For 12 crystals that contain hafnium, the density, volume per atom and formation energy were calculated with PBEsol using VASP 6.6.1, and the results are collected in the following table. Calculations of this kind do not show whether all of these crystals can be made, and some of them exist only on paper.

\begin{tabular}{lrrr}
\hline
crystal & density (g/cm³) & volume per atom (Å³) & formation energy (eV/atom) \\
\hline
Hf3W3Si2C4 (P3m1) & 12.8 & 12.91 & -0.40 \\
Hf4TeS7 (R3m) & 6.4 & 22.98 & -1.49 \\
ZrHf2C3 (P2/m) & 10.8 & 12.38 & -1.00 \\
Zr3Hf3C2N4 (Pm) & 10.4 & 11.88 & -1.68 \\
Zr3Hf5C2N6 (Pm) & 11.3 & 11.75 & -1.75 \\
BaCaHf2O6 (P4/mmm) & 7.5 & 13.87 & -3.42 \\
Hf2AlC3 (P-3m1) & 10.1 & 11.47 & -0.43 \\
HfInAu (half-Heusler) & 12.5 & 21.65 & -0.45 \\
Hf3TiAl2C2 (P-3m1) & 8.8 & 15.64 & -0.73 \\
HfTi2TaO8 (C2/m) & 7.2 & 11.26 & -3.17 \\
Sr2ZrHfO6 (Pmma) & 6.6 & 13.60 & -3.46 \\
HfSnO3 (Pnma) & 8.3 & 13.77 & -2.61 \\
\hline
\end{tabular}

Of all the entries, Hf3W3Si2C4 reaches the highest formation energy and Sr2ZrHfO6 the lowest formation energy, at −0.40 eV/atom and −3.46 eV/atom respectively. On the whole, a higher formation energy goes with a higher density in this table. Hf3TiAl2C2 and Zr3Hf5C2N6 run against this tendency: the formation energy of Hf3TiAl2C2 is higher (−0.73 eV/atom against −1.75 eV/atom), yet its density is lower (8.8 g/cm³ against 11.3 g/cm³). The 4 crystals that contain oxygen have a mean formation energy of −3.17 eV/atom, the others one of −0.99 eV/atom.